For 10 crystals that contain tin, the Young's modulus and bulk modulus were calculated with MACE-MPA-0+D3(BJ) using MACE, and the results are collected in the table below. Note the mean atomic mass column: it comes straight from the formula rather than from the calculations.

| crystal | Young's modulus (GPa) | mean atomic mass (u) | bulk modulus (GPa) |
|---|---|---|---|
| Mg2TiSnO6 (R3) | 203.4 | 31 | 159 |
| Ti2Sn3S10 (C2/m) | 67.4 | 51 | 48 |
| Si3Ge6SnPb2 (P31m) | 68.8 | 88 | 59 |
| ZrSnS4 (P2/m) | 62.5 | 56 | 47 |
| Mg6SiGeSn (Imm2) | 77.8 | 41 | 57 |
| GeSnSe2S2 (Pm) | 45.9 | 69 | 35 |
| Hf2SiSnO8 (I-4m2) | 158.5 | 53 | 206 |
| SiGeSn2O8 (Pmmm) | 298.2 | 39 | 218 |
| SnO2 (rutile) | 222.1 | 50 | 183 |
| Mg4ZrSnO8 (P2/m) | 200.6 | 31 | 142 |

If the crystals are compared in pairs, the one with the higher bulk modulus usually also has the higher Young's modulus. The trend does not hold everywhere. Compare Hf2SiSnO8 and Mg2TiSnO6, with a bulk modulus of 206 GPa and 159 GPa respectively. Although Hf2SiSnO8 has the higher bulk modulus, its Young's modulus of 158.5 GPa is lower than the 203.4 GPa found for Mg2TiSnO6. The mean bulk modulus is 182 GPa among the 5 crystals that contain oxygen and 49 GPa among the remainder. Of the crystals in the table, SiGeSn2O8 has the highest bulk modulus (218 GPa) and GeSnSe2S2 the lowest bulk modulus (35 GPa).